A table of volume per atom and lattice parameter c for crystals with the wurtzite structure

Calculated volume per atom and lattice parameter c are given for 7 crystals with the wurtzite structure, using HISS as implemented in the unnamed plane-wave code.

```
crystal,volume per atom (Å³),c (Å)
MgS,22.5,6.43
ZnS,19.6,6.24
CdO,16.0,5.67
MnO,13.6,5.34
MgO,11.7,5.01
BeO,6.8,4.35
BN,5.8,4.17
```

In this set, the order of lattice parameters c follows the order of volumes per atom exactly. Volumes per atom range from 5.8 Å³ for BN to 22.5 Å³ for MgS.